### Computed outward shift of the neighbours, defect formation energy and density of states near the Fermi level of selected point defects in crystals that contain titanium

The table below lists the outward shift of the neighbours, defect formation energy and density of states near the Fermi level of 17 point defects in crystals that contain titanium, calculated with r2SCAN in the unnamed code.

| crystal | crystal structure | defect | mean outward shift of neighbours (Å) | defect formation energy (eV) | DOS within 0.4 eV of the Fermi level (states/eV per atom) |
|---|---|---|---|---|---|
| TiNbAl12W2 | I4/mmm | Ti-on-W antisite, cell of 32 atoms | −0.01 | −1.363 | 0.232 |
| Ti5Ru4W | P4/mmm | Ti-on-W antisite, cell of 40 atoms | 0.01 | −0.180 | 0.475 |
| Ti2NbAl9 | C2/m | Nb-on-Ti antisite, cell of 36 atoms | 0.01 | −0.160 | 0.306 |
| HfTi3CN3 | R3m | Ti-on-Hf antisite, cell of 32 atoms | −0.04 | −0.135 | 0.356 |
| TiNb2Mo4 | Fmm2 | Nb-on-Ti antisite, cell of 28 atoms | 0.01 | −0.112 | 0.764 |
| TiPdSi2 | Pmc2_1 | Si vacancy (next to 3 Pd, 2 Si and 4 Ti), cell of 31 atoms | −0.05 | 0.984 | 0.503 |
| Ti5Ge3N | P6_3/mcm | N-on-Ge antisite, cell of 36 atoms | −0.06 | 1.268 | 0.572 |
| ZrTi2C3 | P-3m1 | C vacancy (next to 3 Ti and 3 Zr), cell of 23 atoms | 0.07 | 1.299 | 0.224 |
| TiAl5Co | P4/mmm | Ti vacancy, cell of 27 atoms | −0.02 | 1.678 | 0.363 |
| ZrTi2N3 | I4/mmm | Ti vacancy, cell of 29 atoms | 0.10 | 2.415 | 0.274 |
| TiNbC | P3m1 | C vacancy, cell of 26 atoms | 0.08 | 2.497 | 0.716 |
| Ti3WSi3Ge | Pm | Ti vacancy (next to 2 Ge, 4 Si and 6 Ti), cell of 31 atoms | −0.06 | 2.730 | 0.603 |
| TiIrO4 | Cmmm | O vacancy (next to 2 Ir and 1 Ti), cell of 23 atoms | −0.05 | 3.882 | 0.410 |
| TiMoSi2C4 | P3m1 | C-on-Si antisite (site 2 of 2), cell of 32 atoms | −0.20 | 4.462 | 0.337 |
| TiCrC2 | R-3m | Cr vacancy, cell of 27 atoms | 0.03 | 4.495 | 0.477 |
| Ti2NbWO8 | Cm | O vacancy (site 8 of 8), cell of 35 atoms | −0.68 | 4.840 | 0.244 |
| Ti6NO2 | P-31m | O vacancy, cell of 26 atoms | 0.03 | 5.701 | 0.622 |

In this table there is no clear relation between the defect formation energy and the density of states near the Fermi level. The Nb-on-Ti antisite in TiNb2Mo4 has the highest density of states near the Fermi level in the table, at 0.764 states/eV per atom, whereas the lowest density of states near the Fermi level belongs to the C vacancy in ZrTi2C3, at 0.224 states/eV per atom. The 3 crystals that contain aluminium have a mean density of states near the Fermi level of 0.300 states/eV per atom, compared with 0.470 states/eV per atom for the others. The defect energies are for neutral defects, with atoms exchanged with the pure elements.